Elastic constant C12 and elastic constant C33 for a set of crystals that contain lutetium

Calculations with UPET at the PET-OMat-S+D3(BJ) level furnish the elastic constant C12 and elastic constant C33 of the 14 crystals that contain lutetium collected in the following table.

```
crystal	C12 (GPa)	C33 (GPa)
LuTlPI (R3m)	15.92	45
LuScCl6 (R3)	17.67	21
LuVS4 (I4_1/amd)	24.12	127
Lu2SeS2 (P-3m1)	28.91	93
LuCuSbI (P3m1)	36.39	47
LuCuBiI (P3m1)	36.77	35
LuAgTeSe (R3m)	41.12	72
LuCuAsI (P3m1)	52.36	58
LuY2Ni3Sb3 (P3m1)	57.80	183
LuCuPI (P3m1)	61.77	70
LuScB2S6 (R-3)	66.42	79
LaLuO3 (P-6m2)	97.53	322
LuTaO4 (R-3m)	151.39	331
Lu2O3 (P-3m1)	162.64	188
```

The elastic constant C12 ranges from 15.92 GPa for LuTlPI to 162.64 GPa for Lu2O3. There is a general tendency for the elastic constant C12 to be higher in those crystals whose elastic constant C33 is higher. Compare LuVS4 with LuCuAsI: the elastic constant C33 is higher for LuVS4 (127 GPa, against 58 GPa), whereas the elastic constant C12 is lower (24.12 GPa, against 52.36 GPa). Replacing one element by the one below it in the same group does not change the elastic constant C12 in a consistent direction, as the series LuCuPI 61.77 GPa, LuCuAsI 52.36 GPa, LuCuSbI 36.39 GPa, LuCuBiI 36.77 GPa shows.